Table of computed band gaps for crystals that contain potassium

Below we give the band gaps for 9 crystals that contain potassium, as calculated with PBEsol in GPAW. We relax all crystal structures with PBE before these calculations. The mean atomic mass does not come from the calculations but follows directly from the formula.

<table>
<tr><th>crystal</th><th>band gap (eV)</th><th>mean atomic mass (u)</th></tr>
<tr><td>KIr4O8 (I4/m)</td><td>0.00</td><td>72.00</td></tr>
<tr><td>K2Na2SiGeAs4 (C2)</td><td>0.64</td><td>52.46</td></tr>
<tr><td>K6ZnTe4 (P6_3mc)</td><td>1.57</td><td>73.67</td></tr>
<tr><td>KTaO3 (cubic perovskite)</td><td>2.03</td><td>53.61</td></tr>
<tr><td>KLaTi2O6 (Amm2)</td><td>2.09</td><td>36.97</td></tr>
<tr><td>KIO4 (I4_1/a)</td><td>2.52</td><td>38.33</td></tr>
<tr><td>KLaZr2O6 (Amm2)</td><td>3.20</td><td>45.64</td></tr>
<tr><td>KLaZr2O6 (Pmm2)</td><td>3.23</td><td>45.64</td></tr>
<tr><td>KCl (rock salt)</td><td>4.77</td><td>37.27</td></tr>
</table>

The table spans band gap values between 0.00 eV, for KIr4O8, and 4.77 eV, for KCl. A larger band gap mostly goes with a lower mean atomic mass in this set. The trend does not hold for KLaZr2O6 (Pmm2) and KLaTi2O6. Although the band gap of KLaZr2O6 (Pmm2) is larger (3.23 eV against 2.09 eV), its mean atomic mass is higher (45.64 u against 36.97 u).